### Calculated density of states near the Fermi level and work function: films that contain cobalt

In CP2K, we ran PBE calculations on 10 films that contain cobalt. The table holds the resulting density of states near the Fermi level and work function.

```
crystal          crystal structure                     film  DOS within 0.2 eV of the Fermi level (states/eV per atom)  work function (eV)
CoNi2Si6(10-10)              P-3m1                   13.2 Å                                                       0.32                 4.7
Al5CoCu(001)                     –  13 Å, Cu at the surface                                                       0.42                 4.5
CoRh3Si4(010)                    –   9 Å, Co at the surface                                                       0.44                 4.7
CoNi2PtSi4(100)             P2_1/m                    7.7 Å                                                       0.47                 5.2
Al2CoNi(110)                P4/mmm                    6.1 Å                                                       0.58                 4.7
CoNiSiGe(100)                 P2_1                    9.2 Å                                                       0.63                 4.4
Al2CoPt2(010)                 Imm2                    3.7 Å                                                       0.73                 4.6
Al2CoRu(110)               Heusler                    8.3 Å                                                       0.86                 4.9
AlCo(110)                CsCl type                    6.0 Å                                                       0.90                 5.0
CoNiSi(100)                   Pnma                    9.8 Å                                                       1.00                 4.3
```

The highest density of states near the Fermi level in the table belongs to CoNiSi(100) and the lowest density of states near the Fermi level to CoNi2Si6(10-10). The work function does not follow the density of states near the Fermi level in any clear way here.